I calculated the net spin moments per atom of 7 crystals of space group P3m1 with HSEsol, using the unnamed plane-wave code, and put the results in the table below. All geometries had been relaxed with PBE+D3(BJ) before I ran these calculations. The mean atomic mass column comes straight from the chemical formula, not from the calculations.

\begin{tabular}{lrr}
\hline
crystal & mean atomic mass (u) & net moment per atom (μB) \\
\hline
VW3Se8 & 103 & 0.08 \\
Ta3VSe8 & 102 & 0.23 \\
VWTeS3 & 76 & 0.17 \\
VMoTeS3 & 62 & 0.17 \\
Nb3VSe8 & 80 & 0.31 \\
V2TeS3 & 54 & 0.37 \\
NaIn2CuI8 & 111 & 0.02 \\
\hline
\end{tabular}

The net spin moment per atom ranges from 0.02 μB for NaIn2CuI8 up to 0.37 μB for V2TeS3. I see a tendency for a higher mean atomic mass to come with a smaller net spin moment per atom, with a few entries that don't follow it. It doesn't hold for every pair. For Nb3VSe8 I get a mean atomic mass of 80 u and a net spin moment per atom of 0.31 μB, for VMoTeS3 a mean atomic mass of 62 u and a net spin moment per atom of 0.17 μB, so Nb3VSe8 has the higher mean atomic mass but its net spin moment per atom is larger. VW3Se8 and Ta3VSe8 have nearly the same mean atomic mass (103 u and 102 u), but their net spin moment per atom differs clearly: 0.08 μB against 0.23 μB.